## Calculated mean nearest-neighbour distance, density and formation energy of crystals that contain titanium

For 10 crystals that contain titanium, the table gives the mean nearest-neighbour distance, density and formation energy, as calculated with MACE-MPA-0 in MACE. The mean atomic mass is not a calculated result. It follows from the formula.

| crystal | structure | mean nearest-neighbour distance (Å) | mean atomic mass (u) | density (g/cm³) | formation energy (eV/atom) |
|---|---|---|---|---|---|
| Ti3CrN4 | C2/m | 2.067 | 31.5 | 5.654 | −1.4403 |
| Ti3SnO8 | Immm | 1.975 | 32.5 | 4.839 | −2.8179 |
| TiP2S6 | Fdd2 | 2.072 | 33.6 | 2.091 | −0.6077 |
| TiAl | Amm2 | 2.749 | 37.4 | 3.793 | −0.2823 |
| BaSr2Ti3O9 | P3m1 | 2.054 | 40.0 | 5.221 | −3.2704 |
| TiVCo2Si2 | Pmn2_1 | 2.366 | 45.5 | 5.977 | −0.7262 |
| Ti4CuAg | P4/mmm | 2.773 | 60.5 | 6.166 | −0.0871 |
| SrHfTiPbO6 | I-4 | 2.134 | 61.7 | 7.738 | −3.0030 |
| TiGa3 | I4/mmm | 2.671 | 64.3 | 6.838 | −0.3669 |
| TiMo5 | P4/mmm | 2.724 | 87.9 | 9.259 | −0.0901 |

The largest mean nearest-neighbour distance belongs to Ti4CuAg, at 2.773 Å. The smallest belongs to Ti3SnO8, at 1.975 Å. Mean nearest-neighbour distance and formation energy mostly rise together: a larger mean nearest-neighbour distance usually means a higher formation energy. SrHfTiPbO6 and Ti3CrN4 go against this. SrHfTiPbO6 has the larger mean nearest-neighbour distance (2.134 Å against 2.067 Å), yet its formation energy is lower: −3.0030 eV/atom against −1.4403 eV/atom. Though TiP2S6 and BaSr2Ti3O9 differ little in mean nearest-neighbour distance (2.072 Å against 2.054 Å), their formation energies differ clearly (−0.6077 eV/atom against −3.2704 eV/atom).

The calculations say nothing about whether every one of these crystals can be made. Some have only been described on paper.